# Results for sulfur-doped crystals: calculated substitution energy and gap between filled and empty levels

This table reports calculated substitution energy and gap between filled and empty levels for 9 sulfur-doped crystals. All values come from PBEsol calculations performed in the unnamed plane-wave code.

```
crystal,crystal structure,defect,substitution energy (eV),gap between filled and empty levels (eV)
PbO2,Pbcn,"S-doped, cell of 24 atoms",2.312,0.000
YCuO2,R-3m,"S-doped, cell of 52 atoms",2.874,2.506
CdSnO3,R-3,"S-doped, cell of 40 atoms",2.604,0.725
Ca2PtO4,Pbam,"S-doped, cell of 28 atoms",1.643,0.829
MgTi2O5,Cmcm,"S-doped, cell of 48 atoms",4.583,2.070
Li7TaO6,R3,"S-doped, cell of 56 atoms",3.246,3.720
Sr3Ti2O7,I4/mmm,"S-doped, cell of 48 atoms",3.994,1.458
Sc2InN3,P-3m1,"S-doped, cell of 24 atoms",1.314,0.000
Ga6In2Sb3As5,P3m1,"S-doped, cell of 48 atoms",0.183,0.000
```

On the whole, a larger gap between filled and empty levels is accompanied by a higher substitution energy. S-doped YCuO2 and S-doped Sr3Ti2O7 go against this tendency. S-doped YCuO2 has the larger gap between filled and empty levels of the two (2.506 eV against 1.458 eV). Yet its substitution energy is lower: 2.874 eV against 3.994 eV.

The defects are neutral, and their energies refer to atoms exchanged with the pure elements.